For 8 crystals that contain lanthanum, the table gives the minimum direct gap, mean nearest-neighbour distance, maximum zone-centre phonon frequency without LO shift and static permittivity as calculated with PBEsol in VASP 6.6.1.

```
crystal    structure  minimum direct gap (eV)  mean nearest-neighbour distance (Å)  max. phonon at Γ, no LO shift (cm⁻¹)  static relative permittivity
LaMg2SbO6        R-3                    3.683                               2.0505                                 692.7                          15.5
LaIO          P4/nmm                    3.217                               2.7308                                 457.6                          12.3
LaCuSeO       P4/nmm                    1.439                               2.4199                                 437.1                          20.4
LaScO3      P6_3/mmc                    3.373                               2.1216                                 686.0                          19.8
LaVO4       I4_1/amd                    3.035                               1.8373                                 869.0                          12.3
LaAlPbO4        I4mm                    2.334                               2.0910                                 642.6                          48.1
LaZn2SbO6        R-3                    2.764                               2.0351                                 659.7                          18.0
LaAlO3        P2_1/m                    4.339                               1.9105                                 719.6                          14.8
```

As a tendency, the mean nearest-neighbour distance is smaller in those crystals whose maximum zone-centre phonon frequency without LO shift is higher. The tendency does not hold for LaMg2SbO6 and LaZn2SbO6. Although LaMg2SbO6 has a higher maximum zone-centre phonon frequency without LO shift (692.7 cm⁻¹, compared with 659.7 cm⁻¹), its mean nearest-neighbour distance is larger: 2.0505 Å against 2.0351 Å. The maximum zone-centre phonon frequency without LO shift ranges from 437.1 cm⁻¹ for LaCuSeO to 869.0 cm⁻¹ for LaVO4.